The table collects the calculated mean nearest-neighbour distance and lattice parameter c of 13 crystals of space group P31m that contain nitrogen, obtained with MACE-MPA-0+D3(BJ) as implemented in MACE.

<table>
<tr><th>crystal</th><th>mean nearest-neighbour distance (Å)</th><th>c (Å)</th></tr>
<tr><td>AlB5N6</td><td>1.579</td><td>4.2867</td></tr>
<tr><td>B6P5N</td><td>1.828</td><td>5.1733</td></tr>
<tr><td>Al2InSi3C3N3</td><td>1.861</td><td>5.1233</td></tr>
<tr><td>B6As5N</td><td>1.879</td><td>5.4306</td></tr>
<tr><td>AlIn2Si3C3N3</td><td>1.879</td><td>5.2741</td></tr>
<tr><td>Al5GaN6</td><td>1.894</td><td>5.0273</td></tr>
<tr><td>Al5InN6</td><td>1.904</td><td>5.1061</td></tr>
<tr><td>AlGa5N6</td><td>1.924</td><td>5.1819</td></tr>
<tr><td>ScAl2Ga3N6</td><td>1.925</td><td>5.1596</td></tr>
<tr><td>Al3GaIn2N6</td><td>1.935</td><td>5.3389</td></tr>
<tr><td>Ga6AsN5</td><td>1.999</td><td>5.3801</td></tr>
<tr><td>AlIn5N6</td><td>2.051</td><td>5.6115</td></tr>
<tr><td>Ga6As5N</td><td>2.251</td><td>6.3827</td></tr>
</table>

The largest mean nearest-neighbour distance in the table is found for Ga6As5N (2.251 Å), and the smallest mean nearest-neighbour distance for AlB5N6 (1.579 Å). In most cases, the lattice parameter c is larger where the mean nearest-neighbour distance is larger. The tendency does not hold for ScAl2Ga3N6 and B6As5N. With a mean nearest-neighbour distance of 1.925 Å, ScAl2Ga3N6 exceeds B6As5N (1.879 Å), but its lattice parameter c, 5.1596 Å, is smaller than that of B6As5N, 5.4306 Å. In the comparison of Al5GaN6 with B6P5N, a similar deviation is observed. The larger mean nearest-neighbour distance is found for Al5GaN6, with 1.894 Å against 1.828 Å, while the lattice parameter c of Al5GaN6, 5.0273 Å, is smaller than the 5.1733 Å calculated for B6P5N.